The following table gives the minimum direct gap, effective hole mass and volume per atom for 14 crystals that contain magnesium. Every entry is the result of an r2SCAN+D4 calculation performed with the unnamed plane-wave code.

\begin{tabular}{lrrrr}
\hline
crystal & structure & minimum direct gap (eV) & hole mass (mₑ) & volume per atom (Å³) \\
\hline
LiMg2InS4 & I-42m & 3.32 & 0.688 & 22.5 \\
MgO & wurtzite & 4.25 & 1.083 & 11.7 \\
MgAlGaSe4 & I-4 & 2.97 & 0.679 & 25.2 \\
CaMg2Bi2 & P-3m1 & 1.19 & 0.152 & 29.8 \\
Mg2GaIn3O8 & R-3m & 2.71 & 1.357 & 12.1 \\
MgZnCd2S4 & Pm & 2.25 & 0.538 & 22.9 \\
Mg5SeS4 & R3m & 3.46 & 0.751 & 23.1 \\
CaMg2As2 & P-3m1 & 2.39 & 0.286 & 23.1 \\
Mg5ZnSe6 & R3 & 3.08 & 0.565 & 25.4 \\
CaMg2Sb2 & P-3m1 & 2.04 & 0.245 & 28.1 \\
Ca2MgO3 & P-3m1 & 5.23 & 0.943 & 12.2 \\
MgSbSe3 & R-3 & 1.60 & 0.971 & 26.8 \\
MgAg2SiS4 & Pmn2\_1 & 2.19 & 1.025 & 21.3 \\
CaMg2N2 & P-3m1 & 2.82 & 0.588 & 13.0 \\
\hline
\end{tabular}

- A larger effective hole mass goes, in most cases, with a smaller volume per atom.
- I note an exception in MgSbSe3 and MgZnCd2S4. Although MgSbSe3 has a larger effective hole mass (0.971 mₑ) than MgZnCd2S4 (0.538 mₑ), its volume per atom of 26.8 Å³ is larger than the 22.9 Å³ found for MgZnCd2S4.
- The 3 crystals that contain oxygen have a mean volume per atom of 12.0 Å³, the others one of 23.7 Å³.

I should add that these calculations say nothing about whether each of these crystals can actually be made. Some are known only from calculations.